The table below gives the minimum direct gap, ionisation energy and electron affinity for 7 films that contain germanium. All numbers come from BLYP calculations run in VASP. The structures used here come from an earlier relaxation with PBEsol.

```
crystal	crystal structure	film	minimum direct gap (eV)	ionisation energy (eV)	electron affinity (eV)
ZrGeO4(001)	I4_1/a	10.5 Å	3.93	7.39	3.5
SiGeP2(010)	Cm	3.5 Å	1.08	4.76	4.2
Ge3N4(0001)	–	8 Å, N at the surface	0.78	5.80	5.0
GeS(11-20)	R3m	22.6 Å	0.71	4.35	3.7
Ge15Sb2N18(0001)	–	8 Å, Sb at the surface	0.70	4.90	4.2
GeTe(11-20)	R3m	10.4 Å	0.66	4.48	3.9
SnGeSiC(11-20)	R3m	7.5 Å	0.29	4.23	4.0
```

When the ionisation energy is higher, the minimum direct gap is usually larger too. The trend does not hold for Ge3N4(0001) and SiGeP2(010). Ge3N4(0001) has an ionisation energy of 5.80 eV, while SiGeP2(010) has 4.76 eV. However, Ge3N4(0001) has a minimum direct gap of 0.78 eV, which is smaller than the 1.08 eV of SiGeP2(010). The largest minimum direct gap in the table belongs to ZrGeO4(001) (3.93 eV). The smallest minimum direct gap belongs to SnGeSiC(11-20) (0.29 eV).